Shear modulus, Poisson's ratio and longitudinal speed of sound of crystals of two elements

The table lists 13 crystals of two elements with their shear modulus, Poisson's ratio and longitudinal speed of sound. We calculate all values with vdW-DF-cx in VASP.

\begin{tabular}{lrrr}
\hline
crystal & shear modulus (GPa) & Poisson's ratio & longitudinal speed of sound (km/s) \\
\hline
FeMo (CsCl type) & 57.79 & 0.390 & 5.78 \\
NaIn3 (Cu3Au type) & 13.60 & 0.318 & 2.90 \\
MoSb (CsCl type) & 94.65 & 0.272 & 5.47 \\
GaN (zinc blende) & 104.96 & 0.263 & 7.32 \\
LaIn3 (Cu3Au type) & 32.60 & 0.262 & 3.64 \\
GaSb (zinc blende) & 29.12 & 0.257 & 4.02 \\
GaAs (zinc blende) & 41.75 & 0.244 & 4.85 \\
GaP (zinc blende) & 52.17 & 0.240 & 6.08 \\
NbC (rock salt) & 205.06 & 0.233 & 8.73 \\
LaAl2 (cubic Laves) & 47.55 & 0.226 & 5.27 \\
VC (rock salt) & 224.22 & 0.218 & 10.26 \\
SnC7 (P-43m) & 191.88 & 0.213 & 10.07 \\
BaAl2 (cubic Laves) & 32.95 & 0.209 & 4.59 \\
\hline
\end{tabular}

The table shows a trend. The longitudinal speed of sound is usually higher in crystals whose shear modulus is higher. An exception is MoSb against GaP: MoSb has the higher shear modulus of the two (94.65 GPa against 52.17 GPa), yet its longitudinal speed of sound of 5.47 km/s is lower than that of GaP (6.08 km/s). The mean shear modulus is 207.05 GPa for the 3 crystals that contain carbon and 50.71 GPa for all others.